We calculated the band gap and volume per atom of 11 crystals of space group C2/m with r2SCAN, using the unnamed code, and the results are collected in the table.

```json
[
  {"crystal": "Al7Ni", "band gap (eV)": 0.00, "volume per atom (Å³)": 14.9},
  {"crystal": "Al8Mo3", "band gap (eV)": 0.00, "volume per atom (Å³)": 14.9},
  {"crystal": "IrRu", "band gap (eV)": 0.00, "volume per atom (Å³)": 13.8},
  {"crystal": "SrCa5", "band gap (eV)": 0.00, "volume per atom (Å³)": 45.2},
  {"crystal": "Si2C", "band gap (eV)": 0.00, "volume per atom (Å³)": 11.7},
  {"crystal": "Ta2Nb3C5", "band gap (eV)": 0.00, "volume per atom (Å³)": 11.2},
  {"crystal": "Sn2Te5", "band gap (eV)": 0.53, "volume per atom (Å³)": 36.8},
  {"crystal": "Ac4AsPH4Br2", "band gap (eV)": 1.90, "volume per atom (Å³)": 22.9},
  {"crystal": "In2Ag3BiO6", "band gap (eV)": 2.14, "volume per atom (Å³)": 15.8},
  {"crystal": "HfSi3O8", "band gap (eV)": 4.12, "volume per atom (Å³)": 8.9},
  {"crystal": "Na3ClF2", "band gap (eV)": 5.73, "volume per atom (Å³)": 15.5}
]
```

The largest volume per atom in the table belongs to SrCa5, at 45.2 Å³, and the smallest to HfSi3O8, at 8.9 Å³. Between the band gap and the volume per atom there is no clear relation in this table.